This page collects calculated density, mean nearest-neighbour distance and formation energy for 6 crystals of three elements. The calculations used SevenNet-l3i5+D3(BJ) as implemented in SevenNet. Mean atomic masses come directly from the formulas, not from the calculations.

```
crystal          mean atomic mass (u)  density (g/cm³)  mean nearest-neighbour distance (Å)  formation energy (eV/atom)
Mg2SbI (R3m)                    74.32             3.71                                2.720                      -0.595
ZnI2O6 (P3)                     46.13             5.34                                1.873                      -0.731
ZrPtS4 (P2/m)                   69.09             5.93                                2.443                      -0.994
GaInO3 (Cmc2_1)                 46.51             6.03                                1.927                      -1.717
Mg2SiO4 (P-3m1)                 20.10             3.18                                1.776                      -2.839
Y2Hf2O7 (Fd-3m)                 58.80             7.49                                2.121                      -3.632
```

Every crystal keeps its rank when the table is sorted by mean atomic mass instead of mean nearest-neighbour distance. The largest mean nearest-neighbour distance in the table belongs to Mg2SbI (2.720 Å), the smallest to Mg2SiO4 (1.776 Å).